The ionisation energy, mean nearest-neighbour distance and band gap of films that contain phosphorus

Calculations with PBE in SIESTA have given us the ionisation energy, mean nearest-neighbour distance and band gap of 9 films that contain phosphorus, which are set out in the table below.

| crystal | crystal structure | film | ionisation energy (eV) | mean nearest-neighbour distance (Å) | band gap (eV) |
|---|---|---|---|---|---|
| InBP2(11-20) | P3m1 | 7.2 Å | 4.729 | 2.121 | 0.640 |
| ZnSiP2(11-20) | R3m | 3.8 Å | 5.655 | 2.232 | 1.480 |
| Ga4SbAsP2(11-20) | – | 8 Å, As at the surface | 4.791 | 2.439 | 0.918 |
| InP(110) | zinc blende | 10.5 Å | 5.046 | 2.579 | 1.129 |
| AlP(110) | – | 8 Å, P at the surface | 5.599 | 2.361 | 1.411 |
| AlGaSbP(11-20) | P3m1 | 8.3 Å | 4.925 | 2.451 | 1.251 |
| SrCaPBr(110) | P4/mmm | 9.2 Å | 2.823 | 2.961 | 0.750 |
| In3SbP2(11-20) | P3m1 | 4.4 Å | 5.111 | 2.596 | 1.623 |
| Al2B2PN3(010) | Cm | 4.0 Å | 5.072 | 1.673 | 0.665 |

Looking across the table, the band gap and the ionisation energy mostly move together, so that a larger band gap usually comes with a higher ionisation energy. This tendency does not hold everywhere. Ga4SbAsP2(11-20) has a larger band gap than Al2B2PN3(010) (0.918 eV against 0.665 eV), yet its ionisation energy of 4.791 eV is lower than the 5.072 eV of Al2B2PN3(010). The largest band gap in the table belongs to In3SbP2(11-20) (1.623 eV), and the smallest to InBP2(11-20) (0.640 eV).